Films with (0001) faces that contain cobalt and their net spin moment per atom, work function and density of states near the Fermi level

We consider 6 films with (0001) faces that contain cobalt. Their net spin moment per atom, work function and density of states near the Fermi level were calculated with VASP 6.6.1 at the PBE level and are listed below. The geometries entering these calculations come from an earlier relaxation with PBEsol.

```
crystal       crystal structure                     film  net moment per atom (μB)  work function (eV)  DOS within 0.2 eV of the Fermi level (states/eV per atom)
Co2Rh3(0001)                  –  11 Å, Co at the surface                      0.94               4.696                                                       1.64
Co3Ru(0001)            P6_3/mmc                    8.0 Å                      0.94               5.065                                                       1.83
Co3Cu2(0001)                  –  10 Å, Cu at the surface                      0.96               4.957                                                       0.81
Co3Pd2(0001)                  –  10 Å, Pd at the surface                      1.09               4.976                                                       1.07
Co3Ni2(0001)                  –  10 Å, Ni at the surface                      1.24               4.950                                                       1.21
Co(0001)               P6_3/mmc                    4.0 Å                      1.68               5.018                                                       0.78
```

Co3Ru(0001) shows the highest density of states near the Fermi level in the table (1.83 states/eV per atom), while the lowest belongs to Co(0001) (0.78 states/eV per atom). In general, a higher density of states near the Fermi level goes together with a smaller net spin moment per atom. Not every pair follows this pattern. For Co3Ni2(0001) the density of states near the Fermi level is 1.21 states/eV per atom and for Co3Cu2(0001) it is 0.81 states/eV per atom, so Co3Ni2(0001) has the higher density of states near the Fermi level, yet the net spin moment per atom of Co3Ni2(0001), 1.24 μB, is larger than the 0.96 μB of Co3Cu2(0001).